The defect formation energy and maximum shift of a host atom given here for 12 hydrogen interstitials were obtained by calculation, using PET-OMat-S as implemented in UPET.

```
crystal    crystal structure                            defect  defect formation energy (eV)  max. shift of a host atom (Å)
In2PN                    R3m  H interstitial, cell of 29 atoms                        −0.634                           0.76
In5As4P                  R3m  H interstitial, cell of 31 atoms                         0.690                           0.61
Ti5SiN8                  I-4  H interstitial, cell of 29 atoms                        −0.166                           0.12
NaInSe2                 R-3m  H interstitial, cell of 29 atoms                         0.848                           0.38
Mg3B2O6                 Pnnm  H interstitial, cell of 45 atoms                         1.726                           0.32
MgZn2O3                 P2/m  H interstitial, cell of 49 atoms                         1.590                           0.28
AlGaIn4P6                 Pm  H interstitial, cell of 25 atoms                         1.082                           0.52
LaZn2            cubic Laves  H interstitial, cell of 25 atoms                         0.089                           0.18
Ga3InP4                  R3m  H interstitial, cell of 33 atoms                         1.140                           0.45
MgS                   P6_3mc  H interstitial, cell of 33 atoms                         1.986                           0.09
ZrSi                    Cmcm  H interstitial, cell of 25 atoms                         0.069                           0.06
Ti3Al               P6_3/mmc  H interstitial, cell of 25 atoms                        −0.694                           0.02
```

There is no clear connection between the defect formation energy and the maximum shift of a host atom among these crystals. The mean defect formation energy is 1.767 eV for the 3 crystals that contain magnesium and 0.269 eV for all the others. The highest defect formation energy in the table belongs to the H interstitial in MgS, at 1.986 eV. The lowest belongs to the H interstitial in Ti3Al, at −0.694 eV. The energies listed are for neutral defects. Atoms added or removed are exchanged with the pure elements.